### Computed effective electron mass and band gap of crystals that contain titanium

This file holds effective electron mass and band gap for 10 crystals that contain titanium. The values come from GLLB-SC calculations run in GPAW. Structure relaxation was done with PBE prior to the calculations listed here. Note on mean atomic mass: it is derived from the formula alone.

| crystal | electron mass (mₑ) | band gap (eV) | mean atomic mass (u) |
|---|---|---|---|
| TiO2 (Pbcn) | 2.1 | 4.7 | 26.62 |
| Zr2HfTiO8 (Cm) | 1.6 | 5.2 | 44.73 |
| TiO2 (Fd-3m) | 1.2 | 5.6 | 26.62 |
| TiSnO4 (Pnc2) | 1.1 | 5.1 | 38.43 |
| BaTiO3 (Amm2) | 1.0 | 4.4 | 46.64 |
| BaTiO3 (P4mm) | 0.9 | 3.7 | 46.64 |
| BaTiO3 (cubic perovskite) | 0.8 | 3.6 | 46.64 |
| TiSi5C6 (P3m1) | 0.6 | 1.8 | 21.70 |
| TiGeO4 (Pmmm) | 0.5 | 3.2 | 30.75 |
| TiHgN2 (P3m1) | 0.4 | 1.9 | 69.12 |

Sorting by effective electron mass roughly sorts by band gap too. Crystals with a larger effective electron mass mostly have a larger band gap. Compare TiO2 (Pbcn) and TiO2 (Fd-3m). TiO2 (Pbcn) has the larger effective electron mass, 2.1 mₑ against 1.2 mₑ. But its band gap is smaller, 4.7 eV against 5.6 eV.